The table below lists the net spin moment per atom, ionisation energy and band gap of 8 single layers, as calculated with PBE in VASP.

| crystal | net moment per atom (μB) | ionisation energy (eV) | band gap (eV) |
|---|---|---|---|
| GdLuBr6 | 0.875 | 7.5 | 2.31 |
| CrAlBr6 | 0.375 | 6.5 | 1.74 |
| CrGaBr6 | 0.375 | 6.6 | 1.69 |
| CrI3 | 0.750 | 5.8 | 1.30 |
| MnI2 | 1.667 | 5.5 | 1.17 |
| Cr2SiGeSe6 | 0.600 | 5.7 | 0.92 |
| CrIO | 1.000 | 4.8 | 0.23 |
| TiCl3 | 0.250 | 5.2 | 0.00 |

Across the table, crystals with a higher ionisation energy mostly have a larger band gap as well, although the link is not strict. Not every pair fits the tendency. The ionisation energy of CrGaBr6 (6.6 eV) is higher than that of CrAlBr6 (6.5 eV), but the band gap of CrGaBr6, 1.69 eV, is smaller than the 1.74 eV found for CrAlBr6. Of the crystals in the table, GdLuBr6 has the highest ionisation energy, at 7.5 eV, and CrIO the lowest ionisation energy, at 4.8 eV.